**Reading a table of mean nearest-neighbour distance and lattice parameter b for crystals of space group Pm that contain selenium**

Here we look at 10 crystals of space group Pm that contain selenium. For each one, the mean nearest-neighbour distance and lattice parameter b were computed with optB88-vdW, using CP2K, and the results are collected in the table.

| crystal | mean nearest-neighbour distance (Å) | b (Å) |
|---|---|---|
| Pb4TeSeS2 | 2.93 | 4.4241 |
| WMo3Te7Se | 2.76 | 3.5571 |
| NbW3Te6Se2 | 2.72 | 3.5120 |
| V3WTe7Se | 2.69 | 3.5428 |
| HfSn3Se3S5 | 2.63 | 3.7741 |
| GaIn3Se4 | 2.62 | 4.0323 |
| HfSnSe2S2 | 2.58 | 3.7346 |
| Re2W2TeSe7 | 2.57 | 3.3177 |
| Ge3SnSe2S2 | 2.54 | 3.9116 |
| NbGaSe2S2 | 2.42 | 3.5876 |

The lattice parameter b and the mean nearest-neighbour distance do not follow each other in any clear way across these crystals. Scanning the mean nearest-neighbour distance column, you will find the largest value for Pb4TeSeS2, at 2.93 Å, and the smallest for NbGaSe2S2, at 2.42 Å.